Crystals of space group C2/m that contain tellurium compared by Debye temperature and bulk modulus

Below are Debye temperature and bulk modulus for 10 crystals of space group C2/m that contain tellurium. All values come from PET-MAD-S 1.6 calculations run in UPET.

| crystal | elastic Debye temperature (K) | bulk modulus (GPa) |
|---|---|---|
| Cu3SbTe4 | 190 | 50 |
| Pb4TeSe2S | 180 | 47 |
| CdPb5Te6 | 158 | 39 |
| Zn2Pb3Te4Se | 154 | 25 |
| Cs2LaYZn2Te6 | 146 | 19 |
| Tl2BiSbTe4 | 141 | 28 |
| InCuTe2 | 184 | 55 |
| Pb6Te2SeS3 | 187 | 48 |
| Ge4Sn3Te7 | 222 | 40 |
| Cd6Te2Se3S | 225 | 54 |

For most crystals, the higher the Debye temperature, the higher the bulk modulus. Compare Ge4Sn3Te7 and InCuTe2. With 222 K, the Debye temperature of Ge4Sn3Te7 is higher than the 184 K of InCuTe2, yet its bulk modulus, 40 GPa, is lower than 55 GPa. Splitting the table by whether the crystals contain sulfur gives a mean bulk modulus of 50 GPa for those 3 and 37 GPa for the others.